### Maximum atomic spin moment and density of states near the Fermi level for a set of crystals that contain manganese

Below are 11 crystals that contain manganese with their maximum atomic spin moment and density of states near the Fermi level, as calculated using CP2K 2026.2 with PBEsol. The crystal structures had been relaxed with r2SCAN before these calculations. Mean atomic mass in the table comes from the chemical formula, not from the calculations.

| crystal | max. spin moment of an atom (μB) | mean atomic mass (u) | DOS within 0.2 eV of the Fermi level (states/eV per atom) |
|---|---|---|---|
| MnPtSn (P4_2/mmc) | 4.4 | 123 | 0.5 |
| MnPtGe (P4_2/mmc) | 4.3 | 108 | 0.5 |
| MnFe2CoPt2 (P4/mmm) | 4.2 | 103 | 0.5 |
| Mn4GeTe5 (R-3m) | 4.8 | 93 | 0.3 |
| MnFeNi3Pd3 (Pmmm) | 4.1 | 76 | 0.6 |
| Mn2As (P4/nmm) | 3.8 | 62 | 0.9 |
| MnFe3Co2 (P-3m1) | 2.7 | 57 | 0.7 |
| MnFe (CsCl type) | 1.9 | 55 | 1.2 |
| Mn2SiGe (P2_1) | 2.2 | 53 | 0.6 |
| SrMnInO4 (I4mm) | 3.4 | 46 | 0.3 |
| MnHO2 (Cmcm) | 4.0 | 22 | 0.3 |

At the top of the maximum atomic spin moment range sits Mn4GeTe5 with 4.8 μB. At the bottom is MnFe with 1.9 μB. As a general tendency, a larger maximum atomic spin moment goes with a higher mean atomic mass in this table.

Against the tendency, MnHO2 shows a larger maximum atomic spin moment than MnFe3Co2 (4.0 μB vs. 2.7 μB), while its mean atomic mass is lower (22 u vs. 57 u). For the 3 entries that contain platinum, the mean maximum atomic spin moment comes to 4.3 μB. For the rest it is 3.4 μB.